Formation energy, mean nearest-neighbour distance and density in crystals of space group Immm

For 11 crystals of space group Immm, formation energy, mean nearest-neighbour distance and density were calculated with SevenNet-0, using SevenNet. The results are collected below.

| crystal | formation energy (eV/atom) | mean nearest-neighbour distance (Å) | density (g/cm³) |
|---|---|---|---|
| Rb2MoAsP | -0.05 | 2.76 | 4.58 |
| Sc4GaN5 | -1.59 | 2.20 | 4.77 |
| Y3Al2N5 | -1.28 | 2.22 | 5.17 |
| Ti4VN5 | -1.62 | 2.11 | 5.45 |
| ZrGe3O8 | -2.00 | 1.93 | 5.66 |
| Ti4NbN5 | -1.62 | 2.12 | 5.93 |
| Zr2Ti2CrN5 | -1.43 | 2.17 | 6.21 |
| Ti4TaN5 | -1.66 | 2.12 | 7.43 |
| Zr4HfN5 | -1.73 | 2.29 | 8.36 |
| Lu2YN3 | -1.86 | 2.38 | 9.56 |
| TaW2N3 | -0.37 | 2.11 | 15.63 |

Rb2MoAsP and ZrGe3O8 mark the two ends of the range in mean nearest-neighbour distance, with 2.76 Å and 1.93 Å. Compared crystal by crystal, mean nearest-neighbour distance and formation energy follow no recognizable pattern. The mean nearest-neighbour distance hardly separates Ti4TaN5 (2.12 Å) from TaW2N3 (2.11 Å), while the formation energy does, with -1.66 eV/atom against -0.37 eV/atom.